We calculated the minimum direct gaps of 11 crystals of space group R3m with r2SCAN, using VASP, and the results are listed below. All structures used here were first relaxed with PBEsol. We list the mean atomic mass for reference. It is obtained from the formula alone.

| crystal | minimum direct gap (eV) | mean atomic mass (u) |
|---|---|---|
| Na2Li2SO | 2.98 | 17.99 |
| Na2Li2SeO | 2.32 | 25.81 |
| Na2Li2TeO | 1.60 | 33.91 |
| B4SbAs2P | 1.60 | 43.23 |
| Zn3Be2Se2S3 | 2.69 | 46.83 |
| YCuSO | 1.33 | 50.13 |
| AlGa4As4P | 1.31 | 63.65 |
| Al2In2As3P | 1.28 | 67.42 |
| Cd5Hg2S7 | 0.81 | 84.83 |
| Ge5Te4Se | 1.03 | 95.25 |
| InAlSb2 | 0.94 | 96.33 |

Na2Li2SO comes out on top in minimum direct gap, at 2.98 eV, while Cd5Hg2S7 sits at the bottom with 0.81 eV. If you compare pairs of crystals, the one with the larger minimum direct gap mostly has the lower mean atomic mass. Compare Zn3Be2Se2S3 with Na2Li2TeO: Zn3Be2Se2S3 has a larger minimum direct gap (2.69 eV versus 1.60 eV), and still its mean atomic mass of 46.83 u is higher than the 33.91 u of Na2Li2TeO. Replacing one element by the next heavier member of its group lowers the minimum direct gap at each step: Na2Li2SO 2.98 eV, Na2Li2SeO 2.32 eV, Na2Li2TeO 1.60 eV. Crystals that contain sodium (3 of them) have a mean minimum direct gap of 2.30 eV, whereas the other crystals average 1.37 eV.